Computed band gap, mean nearest-neighbour distance and layer spacing for sheets that contain silicon

Below are PBE+D3(BJ) values of band gap, mean nearest-neighbour distance and layer spacing for 8 sheets that contain silicon, all calculated with the unnamed code.

\begin{tabular}{lrrrr}
\hline
crystal & form & band gap (eV) & mean nearest-neighbour distance (Å) & layer spacing (Å) \\
\hline
ZnSiCS & 3 layers & 0.000 & 1.954 & 5.910 \\
SiPbN2 & 2 layers & 0.000 & 1.891 & 7.234 \\
Cr2SiGeTe6 & 4 layers & 0.264 & 2.554 & 6.644 \\
SiSeS & 2 layers & 0.431 & 2.373 & 5.894 \\
SiGeP2 & 3 layers & 0.463 & 2.307 & 5.968 \\
SiGe5AsP5 & 3 layers & 0.604 & 2.346 & 6.175 \\
MgAu2SiS4 & 2 layers & 1.764 & 2.234 & 6.956 \\
SiS2 & 3 layers & 3.091 & 2.139 & 6.041 \\
\hline
\end{tabular}

No clear trend connects mean nearest-neighbour distance with band gap in this set. A mean band gap of 1.322 eV holds for the 4 crystals that contain sulfur, compared with 0.333 eV for the remaining ones.